The following table holds the minimum direct gap, electron affinity and ionisation energy of 20 films that contain oxygen. All values come from calculations with HSE06@PBE in GPAW 26.7.0. We take the crystal structures as relaxed with PBEsol and do not relax them again.

```
crystal         crystal structure                     film  minimum direct gap (eV)  electron affinity (eV)  ionisation energy (eV)
Ba2CaB2O6(100)               C2/m                    4.2 Å                     3.73                     1.2                     4.9
MgO(110)                        –  12 Å, Mg at the surface                     3.71                     2.3                     6.0
Li2HIO(001)                  Pnma                   13.0 Å                     4.82                     1.7                     6.5
SnSO(001)                   P2_13                    5.7 Å                     1.45                     5.3                     6.8
HfSiO4(100)                Pmn2_1                    8.9 Å                     4.91                     2.1                     7.0
MgZn2CdO4(010)                 Cm                    6.7 Å                     3.02                     4.1                     7.1
Ag2CO3(001)                P2_1/m                   14.8 Å                     2.23                     5.1                     7.3
Ga2O3(0001)                  R-3c                    4.5 Å                     4.15                     3.3                     7.4
In2O3(0001)                  R-3c                   14.6 Å                     2.66                     4.9                     7.6
HfGeO4(100)                 I-4m2                    5.7 Å                     4.44                     3.4                     7.7
ZrSi3O8(010)                 Cmmm                    9.5 Å                     4.49                     3.5                     8.0
LiNbO3(11-20)                 R-3                    7.8 Å                     5.81                     2.5                     8.2
SrSb2O6(10-11)              P-31m                   10.5 Å                     3.95                     4.4                     8.3
TaBiO4(110)              I4_1/amd                   10.5 Å                     4.58                     3.9                     8.3
Na2SO4(001)                  Fddd                   12.3 Å                     6.65                     1.8                     8.4
TaAlO4(010)                  Pbcn                    5.6 Å                     6.34                     2.4                     8.8
ZrHfO4(010)                P2_1/c                    4.8 Å                     6.08                     2.8                     8.8
GaNO4(100)                    I-4                    4.5 Å                     5.36                     4.0                     9.2
AlPO4(100)                    I-4                    7.6 Å                     5.60                     4.2                     9.8
SiO2(100)                P4_32_12                    5.0 Å                     7.67                     2.3                     9.9
```

SiO2(100) has the largest minimum direct gap in the table (7.67 eV), and SnSO(001) has the smallest minimum direct gap (1.45 eV). The table shows a tendency for the minimum direct gap to increase with the ionisation energy.

A comparison of In2O3(0001) and Li2HIO(001) runs against this tendency. In2O3(0001) has the higher ionisation energy of the two (7.6 eV against 6.5 eV), while its minimum direct gap (2.66 eV) is smaller than that of Li2HIO(001) (4.82 eV). The ionisation energy barely separates SrSb2O6(10-11) (8.3 eV) from Na2SO4(001) (8.4 eV), while the minimum direct gap does: 3.95 eV against 6.65 eV.